Below are minimum direct gap, effective hole mass and effective electron mass for 9 crystals that contain phosphorus. They come from calculations with PBE+D3, carried out in CP2K 2026.2. The crystal structures had been relaxed with PBE before these calculations. The mean atomic mass needs no calculation, since it follows from the formula of each crystal.

```
crystal            minimum direct gap (eV)  hole mass (mₑ)  mean atomic mass (u)  electron mass (mₑ)
Ga2In3P5 (I-4m2)                       0.7            0.14                    64                0.06
AlGa2SbP2 (I-4m2)                      0.5            0.15                    58                0.08
AlGa4In3P8 (Pm)                        1.0            0.18                    56                0.09
Li2ZnCdP2 (R3m)                        0.8            0.19                    42                0.09
BaZnPF (P4/nmm)                        0.4            0.48                    63                0.24
B2PN (P-4m2)                           0.5            0.28                    17                0.30
Al4AsP3 (R3m)                          2.3            0.34                    34                0.33
B4P3N (Pmm2)                           0.8            0.30                    19                0.38
Al2B3PN4 (Imm2)                        1.1            0.42                    17                0.52
```

Al2B3PN4 has the largest effective electron mass here, at 0.52 mₑ, and Ga2In3P5 the smallest, at 0.06 mₑ. There is a tendency for the effective electron mass to go down as the mean atomic mass goes up, with some exceptions. For BaZnPF and AlGa4In3P8 the order is different: BaZnPF has the higher mean atomic mass (63 u versus 56 u), while its effective electron mass (0.24 mₑ) is larger than that of AlGa4In3P8 (0.09 mₑ).